For 7 crystals that contain bromine, the Poisson's ratio, transverse speed of sound and volume per atom were calculated with r2SCAN using VASP, and the results are collected in the table below.

```json
[
  {"crystal": "Cs2InAgBr6 (Fm-3m)", "Poisson's ratio": 0.3173, "transverse speed of sound (km/s)": 1.534, "volume per atom (Å³)": 33.9},
  {"crystal": "Sn2SbBr (P-6m2)", "Poisson's ratio": 0.3211, "transverse speed of sound (km/s)": 1.605, "volume per atom (Å³)": 32.1},
  {"crystal": "KSn2AsBr2 (P-6m2)", "Poisson's ratio": 0.3205, "transverse speed of sound (km/s)": 1.652, "volume per atom (Å³)": 31.2},
  {"crystal": "Mg4AsBr3Cl2 (P-62m)", "Poisson's ratio": 0.3430, "transverse speed of sound (km/s)": 1.993, "volume per atom (Å³)": 26.4},
  {"crystal": "Mg4AsBrCl4 (Amm2)", "Poisson's ratio": 0.3519, "transverse speed of sound (km/s)": 2.113, "volume per atom (Å³)": 25.4},
  {"crystal": "HfTiBr6 (Fm-3m)", "Poisson's ratio": 0.2531, "transverse speed of sound (km/s)": 2.231, "volume per atom (Å³)": 36.1},
  {"crystal": "Sr2CaAsBr3 (P4/mmm)", "Poisson's ratio": 0.2340, "transverse speed of sound (km/s)": 2.416, "volume per atom (Å³)": 33.4}
]
```

The Poisson's ratio and the volume per atom broadly move in opposite directions: entries whose Poisson's ratio is higher mostly have a volume per atom that is smaller. One departure from the trend involves Cs2InAgBr6 and Sr2CaAsBr3. The Poisson's ratio is 0.3173 for Cs2InAgBr6 and 0.2340 for Sr2CaAsBr3, whereas the volume per atom is 33.9 Å³ and 33.4 Å³ respectively, so the volume per atom of Cs2InAgBr6 is larger despite its higher Poisson's ratio. The volume per atom ranges from 25.4 Å³ for Mg4AsBrCl4 up to 36.1 Å³ for HfTiBr6.